Listed here are 6 crystals of space group F-43m that contain phosphorus together with their mean nearest-neighbour distance and band gap, each value having been calculated at the PBEsol level in the unnamed code.

```
crystal,mean nearest-neighbour distance (Å),band gap (eV)
Al6GaBP8,2.2511,1.0
GaAlP2,2.3610,1.4
Ga8SbP7,2.3725,0.8
Ga2AsP,2.3840,1.0
Ga2SbP,2.4475,0.0
Ga8Sb7P,2.5640,0.0
```

A larger mean nearest-neighbour distance is usually accompanied by a smaller band gap in this table. An exception is GaAlP2 compared with Al6GaBP8. Its mean nearest-neighbour distance is larger: 2.3610 Å versus 2.2511 Å. Its band gap is larger: 1.4 eV versus 1.0 eV. Although the mean nearest-neighbour distance of GaAlP2 (2.3610 Å) is close to that of Ga8SbP7 (2.3725 Å), the two differ markedly in band gap, with 1.4 eV and 0.8 eV. The mean nearest-neighbour distance ranges from 2.2511 Å for Al6GaBP8 to 2.5640 Å for Ga8Sb7P.

Band gaps calculated with PBEsol are usually smaller than measured ones.